For 10 crystals of space group Cmme that contain silicon, we calculated the mean nearest-neighbour distance, density and lattice parameter b with PBEsol, using VASP. The results are collected in the table below.

| crystal | mean nearest-neighbour distance (Å) | density (g/cm³) | b (Å) |
|---|---|---|---|
| HfCoNiSi2 | 2.35 | 8.94 | 9.61 |
| TaCoIrSi2 | 2.36 | 11.90 | 9.71 |
| TiCoIrSi2 | 2.37 | 8.58 | 9.60 |
| HfCoIrSi2 | 2.38 | 11.42 | 9.60 |
| HfCoPdSi2 | 2.38 | 9.39 | 9.88 |
| HfCoPtSi2 | 2.38 | 11.41 | 9.91 |
| HfCoRuSi2 | 2.39 | 9.30 | 9.41 |
| WMoSi4 | 2.59 | 8.14 | 7.82 |
| HfMoSi4 | 2.61 | 7.37 | 8.17 |
| NbMoSi4 | 2.62 | 6.00 | 8.00 |

In most cases, the crystal with the larger mean nearest-neighbour distance has the smaller lattice parameter b. An example that does not fit is HfCoPtSi2, whose mean nearest-neighbour distance (2.38 Å) is larger than that of HfCoNiSi2 (2.35 Å), although its lattice parameter b (9.91 Å) is larger than that of HfCoNiSi2 (9.61 Å). NbMoSi4 has the largest mean nearest-neighbour distance in the table, 2.62 Å, and HfCoNiSi2 the smallest, 2.35 Å.